The table lists the mean nearest-neighbour distance, lattice parameter c and density of 6 crystals of space group P-31m, calculated with r2SCAN+SOC in the unnamed code.

| crystal | mean nearest-neighbour distance (Å) | c (Å) | density (g/cm³) |
|---|---|---|---|
| Nb6CN2 | 2.1696 | 4.97 | 8.071 |
| SrBi2O6 | 2.1625 | 5.37 | 6.927 |
| Ta6CN2 | 2.1585 | 4.93 | 15.471 |
| Ta2N | 2.1454 | 4.93 | 15.685 |
| W2C | 2.0984 | 4.75 | 16.873 |
| V6CN2 | 1.9875 | 4.51 | 6.078 |

Lattice parameter c and mean nearest-neighbour distance mostly rise together here. Compare SrBi2O6 and Nb6CN2: the lattice parameter c is 5.37 Å against 4.97 Å, the mean nearest-neighbour distance 2.1625 Å against 2.1696 Å, so SrBi2O6 combines a larger lattice parameter c with a mean nearest-neighbour distance that is smaller. The mean nearest-neighbour distance ranges from 1.9875 Å for V6CN2 to 2.1696 Å for Nb6CN2. The mean nearest-neighbour distance shows no steady direction in the series V6CN2 1.9875 Å, Nb6CN2 2.1696 Å, Ta6CN2 2.1585 Å, where one element moves down a group.